Calculated band gaps for a set of crystals of space group I4/m

This screening covered 9 crystals of space group I4/m. Their band gaps were computed with PBEsol in GPAW 26.7.0 and are collected in the table. The atomic positions and cell shapes had already been relaxed with r2SCAN, not with the method used for these calculations. Unlike the other columns, the mean atomic mass comes from the formula alone, not from the calculations.

```
crystal    mean atomic mass (u)  band gap (eV)
Sr2CuTeO6                  46.2           0.29
Sr2ZrSnO6                  48.1           3.93
Ba2NbBiO6                  67.3           2.07
In2TeS4                    69.4           1.33
NbPb2BiO6                  81.2           1.25
Tl2TeS4                    94.9           0.81
Hf5CN4                     96.0           0.00
Hf5P4C                    102.8           0.00
TiAu4                     167.1           0.00
```

If we split the table into crystals that contain oxygen and those that do not, the 4 in the first group have a mean band gap of 1.89 eV and the rest a mean of 0.43 eV. Where the mean atomic mass is higher, the band gap is usually smaller. The rule does not hold for every pair. Although In2TeS4 has the higher mean atomic mass (69.4 u, compared with 46.2 u for Sr2CuTeO6), its band gap of 1.33 eV is larger than the 0.29 eV of Sr2CuTeO6.